Distance to the site's neighbours and maximum atomic spin moment of point defects in crystals that contain lithium

The table below lists the distance to the site's neighbours and maximum atomic spin moment of 8 point defects in crystals that contain lithium, all calculated with r2SCAN in GPAW 26.7.0.

| crystal | crystal structure | defect | mean distance to neighbours (Å) | max. spin moment of an atom (μB) |
|---|---|---|---|---|
| LiHS | Pmc2_1 | Sb-doped, cell of 24 atoms | 1.6998 | 0.30 |
| LiH | rock salt | 3.7% Ni | 1.8028 | 0.80 |
| LiTaO3 | R-3 | 25% W | 1.9879 | 0.65 |
| CsLi3S2 | P-3m1 | As-doped, cell of 36 atoms | 2.4785 | 0.29 |
| KNaLi2Se2 | P4mm | 25% P, +1% biaxial strain in the (001) plane | 2.6605 | 0.27 |
| Li3NbS4 | P-43m | 6.25% As | 2.7038 | 0.27 |
| Li2InNi | F-43m | 25% Co | 2.7077 | 1.71 |
| LiInS2 | I-42d | 25% Sb | 2.8067 | 0.31 |

The distance to the site's neighbours ranges from 1.6998 Å for Sb-doped LiHS to 2.8067 Å for LiInS2 with 25% Sb. No clear trend links the distance to the site's neighbours to the maximum atomic spin moment among the entries listed. In distance to the site's neighbours, Li3NbS4 with 6.25% As and Li2InNi with 25% Co hardly differ (2.7038 Å against 2.7077 Å). In maximum atomic spin moment, however, they are well apart, at 0.27 μB and 1.71 μB.